### Point defects in crystals that contain indium: maximum shift of a host atom and defect formation energy

We calculate the maximum shift of a host atom and defect formation energy of 7 point defects in crystals that contain indium with LDA, running VASP, and collect the results in this table.

```
crystal     crystal structure                                             defect  max. shift of a host atom (Å)  defect formation energy (eV)
Al2InP3                 I-4m2                  In interstitial, cell of 31 atoms                           1.58                          4.11
In6Sb2As3P               Pmm2         Sb vacancy (site 2 of 2), cell of 23 atoms                           0.97                          1.98
AlIn3O6                    R3         In vacancy (site 2 of 3), cell of 39 atoms                           0.33                          8.56
Al2InSb3                 P3m1                Sb-on-In antisite, cell of 24 atoms                           0.31                          1.52
AlInO3                    R32                   H interstitial, cell of 41 atoms                           0.23                          1.80
InFeO3               P6_3/mmc                Fe-on-In antisite, cell of 30 atoms                           0.22                          1.05
YAl2In2N5                 R3m  Al-on-In antisite (site 2 of 2), cell of 40 atoms                           0.14                         -2.36
```

The Al-on-In antisite in YAl2In2N5 shows the lowest defect formation energy (-2.36 eV), while the In vacancy in AlIn3O6 shows the highest (8.56 eV). In most cases, a crystal whose defect formation energy is higher also has a larger maximum shift of a host atom. The In vacancy in AlIn3O6 breaks the pattern relative to the In interstitial in Al2InP3. Its defect formation energy is higher (8.56 eV against 4.11 eV), while its maximum shift of a host atom is smaller (0.33 Å against 1.58 Å).

All defects are neutral. Their energies assume that atoms are exchanged with the pure elements.